**Progress table: elastic constant C12, Poisson's ratio and Young's modulus of crystals of three elements**

The table below lists the elastic constant C12, Poisson's ratio and Young's modulus I have calculated so far for 16 crystals of three elements, using PET-OMAD-S in UPET 0.3.1.

```
crystal,structure,C12 (GPa),Poisson's ratio,Young's modulus (GPa)
GaCu3N,Pm-3m,100,0.4021,76
Cs5NaSe3,P-62m,22,0.3828,8
Hf3Ge3N8,P-6,130,0.3781,103
TaW6Mo,R-3m,204,0.3255,289
NaScPd2,P4/mmm,48,0.3060,57
Zn4BeTe5,I-4m2,21,0.2862,65
TaNbC2,P3m1,176,0.2855,371
GaInAs2,R3m,37,0.2841,74
Ga4AsN3,P-43m,102,0.2822,173
Ga3InSb4,P-4m2,19,0.2814,60
MgNiO3,R-3,133,0.2796,229
Ga4PN3,P-43m,106,0.2660,199
HfTa5C6,P-3m1,165,0.2654,416
LaRh2Si2,I4/mmm,113,0.2600,189
Sc3InC,Pm-3m,43,0.1816,190
CsCaH3,cubic perovskite,9,0.1445,51
```

Knowing the Poisson's ratio of a crystal here tells me little about its Young's modulus. I find the highest Poisson's ratio for GaCu3N, at 0.4021, and the lowest Poisson's ratio for CsCaH3, at 0.1445. TaNbC2 and GaInAs2 have nearly the same Poisson's ratio (0.2855 and 0.2841), yet their Young's modulus differs clearly, at 371 GPa against 74 GPa.